Let us work through a set of 7 films with (11-20) faces. Their density of states near the Fermi level, work function and surface energy were calculated with SIESTA at the PBEsol level and are listed below.

```
crystal,crystal structure,film,DOS within 0.2 eV of the Fermi level (states/eV per atom),work function (eV),surface energy (J/m²)
Mn2TeSe(11-20),R3m,6.3 Å,0.57,4.9,0.475
Ni2SbAs(11-20),P-6m2,7.5 Å,0.60,4.6,1.279
CoPtO2(11-20),R-3m,8.4 Å,0.58,4.6,1.990
CoPd(11-20),WC type,9.3 Å,1.24,4.4,2.306
Al3Rh(11-20),P-6m2,5.8 Å,0.52,4.0,1.668
SrZnGaPt(11-20),R3m,6.5 Å,0.36,2.3,1.156
Ca2N(11-20),R-3m,8.9 Å,0.25,1.2,1.077
```

Comparing the columns, crystals with a higher density of states near the Fermi level mostly have a larger work function as well. An exception appears with CoPd(11-20) and Mn2TeSe(11-20). Although CoPd(11-20) has the higher density of states near the Fermi level (1.24 states/eV per atom against 0.57 states/eV per atom), its work function of 4.4 eV is smaller than the 4.9 eV of Mn2TeSe(11-20).